The substitution energy, distance to the site's neighbours and change in volume per atom of mercury-doped crystals

We look at 13 mercury-doped crystals in this table. The columns hold the substitution energy, distance to the site's neighbours and change in volume per atom. Every value was calculated with UPET using PET-OMAD-S.

| crystal | crystal structure | defect | substitution energy (eV) | mean distance to neighbours (Å) | change in volume (%) |
|---|---|---|---|---|---|
| Mg3Au | P6_3/mmc | Hg-doped, cell of 32 atoms | 0.80 | 2.96 | 0.942 |
| HfTiGa4 | I-4m2 | Hg-doped, cell of 24 atoms | 0.81 | 2.86 | 1.554 |
| Ag2SiTe3 | Cmc2_1 | Hg-doped, cell of 36 atoms | 0.06 | 2.85 | 0.890 |
| SrGa2Au2 | Cmme | Hg-doped, cell of 30 atoms | 0.55 | 2.81 | 1.729 |
| ZnCu2SiTe4 | I-42m | Hg-doped, cell of 32 atoms | 0.51 | 2.80 | 1.283 |
| KGa3 | F222 | Hg-doped, cell of 24 atoms | 0.05 | 2.79 | 1.322 |
| AlAs | rock salt | Hg-doped, cell of 32 atoms | 1.20 | 2.74 | 1.582 |
| AlGaSbAs | Cm | Hg-doped, cell of 32 atoms | 0.87 | 2.68 | 0.927 |
| GaInCuAgSe4 | I-4 | Hg-doped, cell of 32 atoms | 0.91 | 2.64 | -0.278 |
| InNi | P6/mmm | Hg-doped, cell of 36 atoms | 0.60 | 2.61 | 0.021 |
| InP | zinc blende | Hg-doped, cell of 32 atoms | 1.07 | 2.53 | -0.270 |
| GaCuS2 | I-42d | Hg-doped, cell of 32 atoms | 1.31 | 2.51 | 2.623 |
| LiZnN | half-Heusler | Hg-doped, cell of 48 atoms | 4.84 | 2.33 | 4.146 |

In this set, Hg-doped Mg3Au has the largest distance to the site's neighbours: 2.96 Å. Hg-doped LiZnN lies at the other end, with 2.33 Å. Now compare substitution energy and distance to the site's neighbours. Crystals with a higher substitution energy mostly have a smaller distance to the site's neighbours. This is a tendency, not a strict rule. The trend does not hold for every pair. Compare Hg-doped Mg3Au with Hg-doped KGa3. The substitution energy of Hg-doped Mg3Au is 0.80 eV, that of Hg-doped KGa3 is 0.05 eV. But the distance to the site's neighbours of Hg-doped Mg3Au is larger, at 2.96 Å against 2.79 Å. Each defect is neutral. The energy counts atoms as taken from or given to the pure elements.